# Films with (100) faces, calculated surface energy, mean nearest-neighbour distance and density of states near the Fermi level

For 7 films with (100) faces, surface energy, mean nearest-neighbour distance and density of states near the Fermi level were calculated with PBEsol using the unnamed code and are tabulated below.

```
crystal        crystal structure    film  surface energy (J/m²)  mean nearest-neighbour distance (Å)  DOS within 0.2 eV of the Fermi level (states/eV per atom)
TiWO4(100)                  Pmma   7.9 Å                  1.056                                 1.86                                                       0.24
Al2NiPt(100)                P2_1   9.5 Å                  1.793                                 2.45                                                       0.33
W2MoSi6(100)                C2/m  15.6 Å                  2.771                                 2.56                                                       0.33
GaPd2Sb(100)              Pmn2_1   3.7 Å                  1.072                                 2.45                                                       0.53
Cu2SnTe3(100)               Imm2   8.6 Å                  0.392                                 2.55                                                       0.61
ZrTiSn2(100)              Pmn2_1   6.3 Å                  1.322                                 2.80                                                       0.77
Nb8Au(100)                I4/mmm  19.3 Å                  3.038                                 2.77                                                       1.05
```

The largest mean nearest-neighbour distance belongs to ZrTiSn2(100), at 2.80 Å. The smallest mean nearest-neighbour distance belongs to TiWO4(100), at 1.86 Å. Mean nearest-neighbour distance and density of states near the Fermi level tend to rise together. Compared with GaPd2Sb(100), W2MoSi6(100) has the larger mean nearest-neighbour distance (2.56 Å against 2.45 Å), yet its density of states near the Fermi level of 0.33 states/eV per atom is lower than the 0.53 states/eV per atom of GaPd2Sb(100).